The table lists 19 point defects in crystals that contain copper with their defect formation energy and maximum gap near the Fermi level. All values come from PBE calculations run in Quantum ESPRESSO.

| crystal | crystal structure | defect | defect formation energy (eV) | max. gap near the Fermi level (eV) |
|---|---|---|---|---|
| AlInCu2O4 | R-3m | Cu-on-Al antisite, cell of 32 atoms | 5.7 | 0.399 |
| CuScO2 | P6_3/mmc | O vacancy, cell of 31 atoms | 5.2 | 1.554 |
| NaCuO | I4/mmm | O vacancy, cell of 35 atoms | 3.9 | 1.440 |
| AlCuSe2 | I-42d | Se vacancy, cell of 31 atoms | 3.1 | 1.140 |
| AlGaCu2O4 | P-3m1 | Ga-on-Al antisite, cell of 32 atoms | 2.9 | 1.144 |
| Li2CuO2 | Immm | O vacancy, cell of 24 atoms | 2.5 | 0.484 |
| GaCuSeS | I2_12_12_1 | Se vacancy, cell of 31 atoms | 2.3 | 0.471 |
| GaCuW2O8 | P2 | O interstitial, cell of 25 atoms | 2.3 | 0.852 |
| Ga2Cu2Se3S | C2 | Se vacancy (site 1 of 2), cell of 31 atoms | 2.3 | 0.431 |
| LiCuO | C2/m | Cu-on-Li antisite (5-fold site), cell of 24 atoms | 1.9 | 1.241 |
| Li5CuSO2 | P4/mmm | S-on-Cu antisite, cell of 36 atoms | 1.5 | 2.461 |
| AlGaCu2S4 | I-4 | Cu-on-Ga antisite, cell of 32 atoms | 1.5 | 1.127 |
| CuBiSeO | P4/nmm | Bi vacancy, cell of 31 atoms | 1.0 | 0.360 |
| CuP2 | P2_1/c | Cu vacancy, cell of 23 atoms | 0.4 | 0.769 |
| Cu3AgBr4 | P-42m | Cu-on-Ag antisite, −2% biaxial strain in the (001) plane, cell of 32 atoms | 0.2 | 0.349 |
| Cu2O | Cmme | Li interstitial, +2.4% biaxial strain in the (110) plane, cell of 25 atoms | 0.1 | 0.432 |
| CuI | zinc blende | Cu vacancy, cell of 31 atoms | -0.5 | 1.306 |
| MgCu2SnTe4 | I-4 | Mg-on-Sn antisite, cell of 32 atoms | -0.7 | 0.357 |
| CaCuF4 | I4/mcm | Ca-on-Cu antisite, cell of 24 atoms | -6.5 | 3.054 |

The Ca-on-Cu antisite in CaCuF4 has the largest maximum gap near the Fermi level here, 3.054 eV. The Cu-on-Ag antisite in Cu3AgBr4 has the smallest, 0.349 eV. Now compare the defect formation energy with the maximum gap near the Fermi level. In this table there is no clear relation between them.

The defects here are neutral. Their energies are for atoms exchanged with the pure elements.